Films that contain nitrogen: surface energy, work function and density of states at the Fermi level

This table holds surface energy, work function and density of states at the Fermi level of 6 films that contain nitrogen. None of it is measured. I calculated everything with r2SCAN in the unnamed code.

```
crystal       crystal structure    film  surface energy (J/m²)  work function (eV)  DOS at the Fermi level (states/eV per atom)
ZrTi2N3(010)               Immm   8.8 Å                    1.5                 2.5                                          0.4
Ti2N(101)              I4_1/amd  11.2 Å                    2.6                 2.8                                          0.7
Ca2InN(001)                Cmcm   7.5 Å                    0.7                 3.2                                          0.6
WN(11-20)               WC type   8.6 Å                    1.8                 4.5                                          0.4
TiN(110)              rock salt   8.9 Å                    2.9                 2.9                                          0.4
Zr2CN(110)               P4/mmm   9.2 Å                    1.6                 2.9                                          0.2
```

Sorting by density of states at the Fermi level gives no clear order in the work function. Ti2N(101) has the highest density of states at the Fermi level in the table, 0.7 states/eV per atom. Zr2CN(110) has the lowest, 0.2 states/eV per atom.